Mean nearest-neighbour distance and density in a set of crystals that contain oxygen

The table below gives the mean nearest-neighbour distance and density of 13 crystals that contain oxygen, calculated with SevenNet-0+D3(BJ) in SevenNet. The mean atomic mass comes from the formula of each crystal rather than from the calculations.

| crystal | structure | mean nearest-neighbour distance (Å) | mean atomic mass (u) | density (g/cm³) |
|---|---|---|---|---|
| Ca2SnPbO6 | C2/m | 2.14 | 50.21 | 6.193 |
| NaRhO2 | R-3m | 2.16 | 39.47 | 5.978 |
| MgZnCd4O6 | C2 | 2.06 | 52.94 | 5.860 |
| ZrCuTeO6 | P4_2nm | 1.98 | 42.04 | 5.851 |
| Ba3ZnN2O | P4/mmm | 2.30 | 74.48 | 5.609 |
| NaLaZr2O6 | Imm2 | 2.16 | 44.03 | 5.351 |
| AlGaO3 | R32 | 1.90 | 28.94 | 5.198 |
| Ca4BiSbO | I4mm | 2.66 | 72.44 | 4.760 |
| MgZnO2 | P-4m2 | 1.98 | 30.42 | 4.179 |
| HfSiO4 | F222 | 1.73 | 45.10 | 4.023 |
| Li2ScRhO4 | P-3m1 | 1.87 | 28.22 | 3.808 |
| SiGeN2O | Cm | 1.71 | 28.95 | 3.768 |
| Si3GeO8 | C2 | 1.64 | 23.74 | 2.817 |

Among these crystals, Ca2SnPbO6 has the highest density (6.193 g/cm³) and Si3GeO8 the lowest (2.817 g/cm³). On the whole, the mean nearest-neighbour distance and the density rise together: a larger mean nearest-neighbour distance mostly goes with a higher density. One exception is Ca4BiSbO. Its mean nearest-neighbour distance of 2.66 Å is larger than the 2.06 Å of MgZnCd4O6, but its density, 4.760 g/cm³, is lower than that of MgZnCd4O6, 5.860 g/cm³.